What follows is a table of 10 crystals that contain niobium, each given with its formation energy, Young's modulus and longitudinal speed of sound. None of these figures was measured: they come from calculations with SevenNet-0, carried out in SevenNet 0.13.0.

```
crystal	formation energy (eV/atom)	Young's modulus (GPa)	longitudinal speed of sound (km/s)
Zr2NbMn8Al (P3m1)	-0.197	82.4	5.257
NbNiSi (P4_222)	-0.203	76.6	5.945
NbNi6Mo (P-6m2)	-0.230	155.3	5.540
NbPt2Mo5 (P-4m2)	-0.294	144.6	5.035
TiNbAlC (P-6m2)	-0.667	149.5	6.523
Nb4AsP3 (C2)	-0.867	165.8	6.096
NbVN2 (Pmm2)	-0.888	285.9	7.974
Zr2HfNb2N5 (Cm)	-1.458	240.8	6.836
YScNb2O8 (P2)	-3.073	109.0	6.098
Ba4Hf2TiNbO12 (I4/mmm)	-3.192	217.2	6.109
```

As a rule, though not without exceptions, the longitudinal speed of sound falls as the formation energy rises. The tendency does not hold everywhere. For NbVN2, the formation energy is −0.888 eV/atom, above the −3.192 eV/atom of Ba4Hf2TiNbO12, but the longitudinal speed of sound of NbVN2, 7.974 km/s, is higher than that of Ba4Hf2TiNbO12, 6.109 km/s.